### Effective hole mass, band gap and formation energy of crystals that contain phosphorus

Here are 17 crystals that contain phosphorus together with their effective hole mass, band gap and formation energy. These values are calculated, not measured: the method is r2SCAN, and the program is VASP 6.6.1. Note the difference in kind here: the mean atomic mass comes from the formula alone, not from the calculations.

```
crystal	structure	hole mass (mₑ)	band gap (eV)	mean atomic mass (u)	formation energy (eV/atom)
SiP12O20	I23	2.11	3.6	21.8	-1.3988
Ca3PCl3	Pm-3m	0.48	2.2	36.8	-2.3046
Al6GaP7	Cm	0.34	1.9	32.0	-0.7141
Al5Ga2InAs2P6	P1	0.34	1.8	45.3	-0.6028
Al6AsP5	C222	0.35	1.8	32.6	-0.7260
CaMg2AsP	P3m1	0.35	1.7	38.9	-1.1376
Al3Ga2As4P	Imm2	0.23	1.7	55.1	-0.5727
SiGeP2O	P2_1	0.76	1.5	35.7	-0.6482
Ga2InAsP2	Cc	0.19	1.3	65.2	-0.4388
Nb2VPO10	Pm	4.34	1.3	30.6	-2.4484
Al12SbAs2P9	Cm	0.35	1.3	36.4	-0.6610
CsKSn2P2	P3m1	0.47	1.0	78.6	-0.4284
Al6Sb5P	Pm	0.22	0.9	66.8	-0.2981
Al2In4As5P	P3m1	0.17	0.8	76.6	-0.4432
Sc4Cu2AsPSe4	C222	1.05	0.7	60.7	-1.1456
Al2B4P5N	C222	0.40	0.6	22.2	-0.2009
In3As2P	Imm2	0.08	0.4	87.5	-0.3834
```

The largest effective hole mass in the table belongs to Nb2VPO10 (4.34 mₑ). The smallest belongs to In3As2P (0.08 mₑ). As a rule, a larger effective hole mass tends to come with a lower formation energy in this table, though not in every case. A departure from this is found for Al2B4P5N and Al3Ga2As4P. Although the effective hole mass of Al2B4P5N is larger (0.40 mₑ versus 0.23 mₑ), its formation energy is higher (-0.2009 eV/atom versus -0.5727 eV/atom). If we pick out the 3 crystals that contain oxygen, their mean effective hole mass is 2.40 mₑ, compared with 0.36 mₑ for the remaining ones.

Calculations like these do not show whether all of these crystals can be made, and some of them exist only on paper.